In the following table, 7 zirconium-doped crystals that contain tin are compared by their change in volume per atom, gap between filled and empty levels and distance to the site's neighbours, as calculated with r2SCAN in VASP.

| crystal | crystal structure | defect | change in volume (%) | gap between filled and empty levels (eV) | mean distance to neighbours (Å) |
|---|---|---|---|---|---|
| ThPtSn | half-Heusler | Zr-doped, cell of 24 atoms | −2.1 | 0.9 | 2.79 |
| ThPdSn | half-Heusler | Zr-doped, cell of 24 atoms | −2.1 | 0.5 | 2.80 |
| HfSn3O8 | Pmmm | Zr-doped, cell of 24 atoms | 0.8 | 2.5 | 2.10 |
| Cu2ZnSnS4 | I-42m | Zr-doped, cell of 32 atoms | 3.3 | 0.0 | 2.43 |
| Hf2SiSnO8 | I-4m2 | Zr-doped, cell of 24 atoms | 0.6 | 4.2 | 2.06 |
| SnO2 | P4_2/mnm | Zr-doped, cell of 24 atoms | 0.9 | 2.2 | 2.10 |
| Hf2Sn2TeS7 | Cm | Zr-doped, cell of 24 atoms | 0.3 | 0.3 | 2.57 |

Values of the distance to the site's neighbours extend from 2.80 Å in the case of Zr-doped ThPdSn to 2.06 Å in the case of Zr-doped Hf2SiSnO8. There is a general tendency for the gap between filled and empty levels to be smaller when the distance to the site's neighbours is larger. Compared with Zr-doped Cu2ZnSnS4, Zr-doped ThPtSn has a larger distance to the site's neighbours (2.79 Å versus 2.43 Å) but a larger gap between filled and empty levels (0.9 eV versus 0.0 eV), contrary to the general pattern. The 3 crystals that contain oxygen have a mean distance to the site's neighbours of 2.09 Å, compared with 2.65 Å for the rest.